For 15 point defects in crystals that contain selenium, the distance to the site's neighbours and change in volume per atom were calculated with r2SCAN+rVV10 in VASP. The values are given below.

| crystal | crystal structure | defect | mean distance to neighbours (Å) | change in volume (%) |
|---|---|---|---|---|
| Ga2TeSe | P-6m2 | Bi-doped, cell of 32 atoms | 2.74 | -0.237 |
| Se | P3_121 | 11.1% Cu | 2.41 | -11.870 |
| W2SeS3 | P3m1 | 25% Ta | 2.50 | 1.990 |
| TiSnSeS3 | P3m1 | Te-doped, cell of 24 atoms | 2.80 | 1.872 |
| InAgSe2 | I-42d | 25% Ge | 2.53 | -1.034 |
| GeSe | Pnma | 25% Pt | 2.45 | -6.682 |
| Ge2SeS | Pm | 12.5% As | 2.51 | -1.634 |
| HfTaSe4 | P-3m1 | Nb-doped, cell of 24 atoms | 2.63 | 0.027 |
| PbSe2 | I4/mcm | As-doped, cell of 24 atoms | 2.39 | -0.321 |
| SnSeS | P3m1 | 25% Al | 2.46 | -5.848 |
| Mo2TeSe3 | Imm2 | 12.5% Bi | 2.77 | 4.875 |
| TaSe2 | CdI2 type | 25% P, −2.25% biaxial strain in the (0001) plane | 2.45 | -3.827 |
| ZrSe2 | CdI2 type | W-doped, cell of 27 atoms | 2.58 | -2.849 |
| WSe2 | P6_3/mmc | Sb-doped, cell of 24 atoms | 2.75 | 1.459 |
| Pt4Se7S | Pm | 14.3% As | 2.50 | -5.130 |

The change in volume per atom ranges from -11.870 % for Se with 11.1% Cu to 4.875 % for Mo2TeSe3 with 12.5% Bi. Where the distance to the site's neighbours is larger, the change in volume per atom is mostly larger too. An exception is Pt4Se7S with 14.3% As: its distance to the site's neighbours is larger than that of As-doped PbSe2 (2.50 Å against 2.39 Å), yet its change in volume per atom is smaller (-5.130 % against -0.321 %).